**Mean nearest-neighbour distance, density and maximum atomic spin moment of crystals of space group P-3m1**

Each row gives the mean nearest-neighbour distance, density and maximum atomic spin moment of one of 6 crystals of space group P-3m1, as calculated with rev-vdW-DF2 in VASP.

| crystal | mean nearest-neighbour distance (Å) | density (g/cm³) | max. spin moment of an atom (μB) |
|---|---|---|---|
| Mn2Sb2O5 | 2.21 | 5.856 | 4.39 |
| FeCl2 | 2.45 | 3.464 | 3.50 |
| HfVSe2S2 | 2.52 | 5.936 | 1.07 |
| VPt2Se6 | 2.53 | 8.108 | 1.45 |
| ReMoTe4 | 2.72 | 8.603 | 0.37 |
| ReWTe4 | 2.72 | 9.528 | 0.61 |

Crystals with a larger mean nearest-neighbour distance mostly have a smaller maximum atomic spin moment. An exception: VPt2Se6, with mean nearest-neighbour distance 2.53 Å, has a maximum atomic spin moment of 1.45 μB, while HfVSe2S2, with mean nearest-neighbour distance 2.52 Å, has 1.07 μB. So VPt2Se6 has the larger mean nearest-neighbour distance, but its maximum atomic spin moment is larger.